Here we turn to 14 point defects in crystals that contain zirconium. Their maximum gap near the Fermi level and maximum atomic spin moment, as listed in the table, come from calculations with PBE performed in GPAW 26.7.0.

| crystal | crystal structure | defect | max. gap near the Fermi level (eV) | max. spin moment of an atom (μB) |
|---|---|---|---|---|
| Ba2ZrPbO6 | P4/mmm | Al-doped, cell of 40 atoms | 1.16 | 0.080 |
| ZrHfO4 | Pban | Bi-doped, cell of 24 atoms | 3.28 | 0.159 |
| Ba3ZrSnO7 | I4mm | Ba vacancy (site 1 of 3), cell of 23 atoms | 2.67 | 0.166 |
| ZrHfGe2O8 | I-4 | Bi-doped, cell of 24 atoms | 2.11 | 0.169 |
| ZrSiC2 | P3m1 | La-doped, cell of 32 atoms | 0.50 | 0.195 |
| ZrCdB2O6 | R-3 | Ge-doped, cell of 40 atoms | 1.97 | 0.213 |
| ZrP2O7 | Pa-3 | Cl-doped, cell of 40 atoms | 2.80 | 0.225 |
| ZrCdSeC | P3m1 | Ta-doped, cell of 36 atoms | 0.74 | 0.269 |
| ZrSiO4 | I4_1/a | Zr vacancy, cell of 23 atoms | 3.61 | 0.345 |
| ZrTiO4 | Pnc2 | Zr vacancy, cell of 23 atoms | 2.30 | 0.406 |
| ZrV2H2O6 | – | H vacancy, sheet, cell of 32 atoms | 1.68 | 0.837 |
| Ba2ZrSnO6 | P4/mmm | V-doped, cell of 40 atoms | 1.60 | 0.922 |
| Zr2TiSiO8 | I-4m2 | V-doped, cell of 36 atoms | 1.38 | 0.974 |
| ZrHf2MoO8 | Amm2 | O vacancy (site 2 of 6), cell of 23 atoms | 1.28 | 1.630 |

The maximum gap near the Fermi level gives little indication of the maximum atomic spin moment here. No crystal in the table exceeds the O vacancy in ZrHf2MoO8 in maximum atomic spin moment (1.630 μB), and none falls below Al-doped Ba2ZrPbO6 (0.080 μB).